Each row of the table is one of 10 crystals that contain germanium, and the columns give its formation energy and volume per atom. The numbers were calculated in VASP 6.6.1 with r2SCAN.

```
crystal             formation energy (eV/atom)  volume per atom (Å³)
Si3Ge2Sn (Imm2)                          0.083                 23.12
Fe3Ge (P6_3/mmc)                        -0.054                 12.25
CdAg2GeTe4 (I-42m)                      -0.211                 32.22
HfTi3Si4Ge4 (C2)                        -0.430                 15.40
AlGeP (P3m1)                            -0.434                 21.33
Zr2Ti2Si5Ge3 (C2)                       -0.458                 15.99
Pd3PtSi3Ge (Cc)                         -0.525                 15.21
LaGe (Pnma)                             -0.939                 26.95
GeSnO4 (P-6m2)                          -1.503                 24.55
Mg2SiGeSn2O10 (Cm)                      -2.241                 11.48
```

Within this set, there is no clear link between formation energy and volume per atom.